The table below gives the density and formation energy of 12 crystals that contain silver. All values come from optB88-vdW calculations carried out in SIESTA.

```
crystal	structure	density (g/cm³)	formation energy (eV/atom)
Ag2AuIr	Pmm2	14.9	0.26
CdAg2	Immm	9.6	-0.06
Cs2AgAuBr2Cl4	Fmmm	4.8	-1.48
InAgO	Pma2	6.7	-0.50
ScAg2	I4/mmm	7.7	-0.35
Ag2O	Pn-3m	6.9	-0.20
Ti2AgSbO6	R3	5.3	-2.40
Cu3AgO2	R-3m	6.3	-0.44
Ag2AuRu	Pmm2	12.7	0.34
In2Cu2Ag3Au	Pmm2	10.2	0.15
Ba3AgN	P6_3/mmc	5.4	-0.60
Cs2InAgBr6	P4/mmm	4.7	-1.64
```

The table shows a general tendency for the density to rise as the formation energy rises. Compare Cs2AgAuBr2Cl4 with Ti2AgSbO6. The formation energy of Cs2AgAuBr2Cl4 is higher (-1.48 eV/atom against -2.40 eV/atom), while its density is lower (4.8 g/cm³ against 5.3 g/cm³). For the formation energy, Ag2AuRu marks the upper end of the table at 0.34 eV/atom, and Ti2AgSbO6 marks the lower end at -2.40 eV/atom.